# Refractive index at 193 nm, refractive index at 589 nm, extinction coefficient at 193 nm and minimum direct gap of crystals that contain lanthanum

The following table contains calculated refractive index at 193 nm, refractive index at 589 nm, extinction coefficient at 193 nm and minimum direct gap for 6 crystals that contain lanthanum. The calculations used TASK as implemented in VASP. The crystal structures were relaxed beforehand with r2SCAN, a different method from the one used for these values.

```
crystal          refractive index at 193 nm  refractive index at 589 nm  extinction coefficient at 193 nm  minimum direct gap (eV)
La2ScAlO6 (R-3)                        2.60                       2.025                             0.742                      5.6
La2AlGaO6 (R-3)                        2.58                       1.987                             0.381                      5.7
La2AlInO6 (R-3)                        2.55                       1.970                             0.566                      5.9
LaAlO3 (R-3c)                          2.55                       1.975                             0.416                      5.3
LaSeO (Cmce)                           2.45                       2.662                             0.846                      2.1
LaSO (Cmce)                            2.26                       2.246                             0.766                      2.9
```

The refractive index at 589 nm and the extinction coefficient at 193 nm tend to increase together across the table. Although La2AlGaO6 has a higher refractive index at 589 nm than La2AlInO6 (1.987 and 1.970), its extinction coefficient at 193 nm of 0.381 is lower than the 0.566 of La2AlInO6.